The table below holds the band gap and mean nearest-neighbour distance of 8 crystals of space group Cm that contain tellurium, obtained from PBE+D3 calculations performed in CP2K 2026.2.

```
crystal	band gap (eV)	mean nearest-neighbour distance (Å)
BiSb3Te6	0.000	3.0703
InSb3Te6	0.000	3.0332
Bi6Te4Se3S2	0.208	2.9690
Bi2Sb2Te3S3	0.427	2.8809
Zn3CdHg2Te6	0.242	2.7097
MgZnTe2	1.382	2.6920
MgZn3Te4	1.221	2.6732
Zn2Cd2Te3S	0.442	2.5709
```

Crystals with a larger band gap tend to have a smaller mean nearest-neighbour distance. MgZnTe2 departs from this trend: its band gap of 1.382 eV exceeds the 0.442 eV of Zn2Cd2Te3S, yet its mean nearest-neighbour distance of 2.6920 Å is larger than the 2.5709 Å of Zn2Cd2Te3S. The band gaps given here, computed with PBE+D3, are expected to lie below measured values.